### Calculated maximum shift of a host atom and defect formation energy of ruthenium vacancies

The table below lists the maximum shift of a host atom and defect formation energy of 15 ruthenium vacancies. I calculate all values with PBEsol in Quantum ESPRESSO.

| crystal | crystal structure | defect | max. shift of a host atom (Å) | defect formation energy (eV) |
|---|---|---|---|---|
| AlRu | P4/mmm | Ru vacancy, −2.4% biaxial strain in the (001) plane, cell of 31 atoms | 0.02 | 0.36 |
| Al4CuRu | R-3m | Ru vacancy, cell of 23 atoms | 0.02 | 1.50 |
| ScRu | R-3m | Ru vacancy, +2% biaxial strain in the (111) plane, cell of 31 atoms | 0.02 | 0.35 |
| Al4RhRu3 | Im-3m | Ru vacancy, cell of 31 atoms | 0.03 | 1.66 |
| V2RuMo | Heusler | Ru vacancy, cell of 31 atoms | 0.04 | 3.78 |
| RuGe | CsCl type | Ru vacancy, cell of 31 atoms | 0.05 | 1.43 |
| NiRu | R-3m | Ru vacancy, cell of 31 atoms | 0.07 | 1.70 |
| RuReB4 | P-6m2 | Ru vacancy, cell of 23 atoms | 0.08 | 4.25 |
| HgRu2Si | P4/mmm | Ru vacancy, cell of 31 atoms | 0.12 | 0.70 |
| LaRu2Si2 | I4/mmm | Ru vacancy, cell of 24 atoms | 0.13 | 2.63 |
| RuB2 | Pmmn | Ru vacancy, cell of 23 atoms | 0.13 | 3.37 |
| RuSi | P2_13 | Ru vacancy, cell of 31 atoms | 0.17 | 0.25 |
| IrRu3O8 | C2/m | Ru vacancy (site 2 of 2), cell of 23 atoms | 0.28 | 4.00 |
| Ru3WO8 | Pmmm | Ru vacancy (site 1 of 3), cell of 23 atoms | 0.28 | 2.66 |
| AlCuRu | half-Heusler | Ru vacancy, cell of 23 atoms | 0.79 | -0.72 |

In this table, the maximum shift of a host atom does not follow the defect formation energy in any clear way.

All defects here are neutral. Their energies assume that atoms are exchanged with the pure elements.